Computed density of states near the Fermi level and work function for films with (11-20) faces

This table holds density of states near the Fermi level and work function for 11 films with (11-20) faces. The calculations used PBEsol as implemented in SIESTA.

| crystal | crystal structure | film | DOS within 0.2 eV of the Fermi level (states/eV per atom) | work function (eV) |
|---|---|---|---|---|
| AlB2(11-20) | – | 8 Å, Al at the surface | 0.192 | 4.9 |
| BaSi2(11-20) | CdI2 type | 10.2 Å | 0.325 | 2.9 |
| TiTaC2(11-20) | R-3m | 9.3 Å | 0.369 | 3.9 |
| TaMoC2(11-20) | P-6m2 | 8.9 Å | 0.524 | 3.8 |
| Co2NiSi6(11-20) | P-3m1 | 7.5 Å | 0.528 | 4.9 |
| NiPdBi2(11-20) | P-3m1 | 4.3 Å | 0.541 | 3.8 |
| CoNiAs2(11-20) | P-3m1 | 9.0 Å | 0.613 | 5.0 |
| Nb2AlC(11-20) | P6_3/mmc | 7.7 Å | 0.624 | 3.3 |
| Hf4Ta6C5(11-20) | – | 8 Å, Hf at the surface | 0.839 | 2.7 |
| Co3Ge2(11-20) | P-6m2 | 3.9 Å | 1.287 | 4.7 |
| Ni(11-20) | hcp | 6.1 Å | 1.812 | 4.2 |

The highest density of states near the Fermi level is found for Ni(11-20) (1.812 states/eV per atom), the lowest density of states near the Fermi level for AlB2(11-20) (0.192 states/eV per atom). Sorted by work function, the crystals show no clear pattern in density of states near the Fermi level.